In this section we compare 9 crystals that contain mercury. With PBE in VASP, we calculate their formation energy, mean nearest-neighbour distance and density, which the table lists.

| crystal | structure | formation energy (eV/atom) | mean nearest-neighbour distance (Å) | density (g/cm³) |
|---|---|---|---|---|
| GaHg2 | P-62m | 0.0686 | 3.03 | 10.59 |
| Hg2TeS | R-3m | 0.0488 | 2.89 | 9.19 |
| AuHgSn8 | C222 | 0.0059 | 2.93 | 8.19 |
| Mg4Hg3O7 | R-3m | -1.5361 | 2.25 | 8.14 |
| Hg2Sn2Te3Se | P4/mmm | -0.1678 | 3.05 | 7.70 |
| HgPbSe2 | P3m1 | -0.2762 | 2.78 | 6.62 |
| RbCd3HgAs3 | Pmm2 | -0.1714 | 2.89 | 6.25 |
| Zn2HgSe2S | Imm2 | -0.5246 | 2.47 | 5.86 |
| Mg6HgS7 | R-3m | -1.1955 | 2.63 | 3.68 |

The mean nearest-neighbour distance ranges from 2.25 Å for Mg4Hg3O7 up to 3.05 Å for Hg2Sn2Te3Se. Crystals with a larger mean nearest-neighbour distance tend to have a higher formation energy as well. Hg2Sn2Te3Se does not follow this trend. Its mean nearest-neighbour distance is larger than that of Hg2TeS (3.05 Å against 2.89 Å), but its formation energy is lower (-0.1678 eV/atom against 0.0488 eV/atom).